Computed values for point defects in crystals that contain silicon: change in volume per atom and distance to the site's neighbours

The table below covers 13 point defects in crystals that contain silicon. For each one it gives the change in volume per atom and distance to the site's neighbours as I computed them with MACE-MPA-0 in MACE 0.3.16.

```
crystal	crystal structure	defect	change in volume (%)	mean distance to neighbours (Å)
WSi2	I4/mmm	10% As	1.5	2.671
Ni3PdSi4	Pm	25% In	9.2	2.667
Ni3PtSi2Ge2	Pm	8.33% Cu	0.7	2.661
Si	Ia-3	Sn-doped, cell of 32 atoms	1.7	2.604
Ti2MoSi2	P4/mbm	W-doped, cell of 30 atoms	0.0	2.572
CaAl2Si2	P-3m1	16.7% Ga	0.0	2.532
Si3Sn	C2/m	25% Ga	-3.5	2.504
SrAuSi3	I4mm	Pd-doped, cell of 25 atoms	-0.9	2.473
Si5GeN8	I-4	20% In	10.7	2.083
ZrSiC2	R3m	N-doped, cell of 28 atoms	-0.4	1.991
Si2PbC3	P3m1	5.56% B	1.3	1.985
MgZnSi2O6	R3	7.14% Ga	1.2	1.983
SrSi6N8	Imm2	O-doped, cell of 30 atoms	1.2	1.845
```

WSi2 with 10% As has the largest distance to the site's neighbours in the table at 2.671 Å, and O-doped SrSi6N8 has the smallest distance to the site's neighbours at 1.845 Å. In this set, the distance to the site's neighbours and the change in volume per atom don't seem to be connected in any obvious way. With a distance to the site's neighbours of 2.667 Å for Ni3PdSi4 with 25% In and 2.661 Å for Ni3PtSi2Ge2 with 8.33% Cu, the two are close, yet the change in volume per atom comes out at 9.2 % and 0.7 %.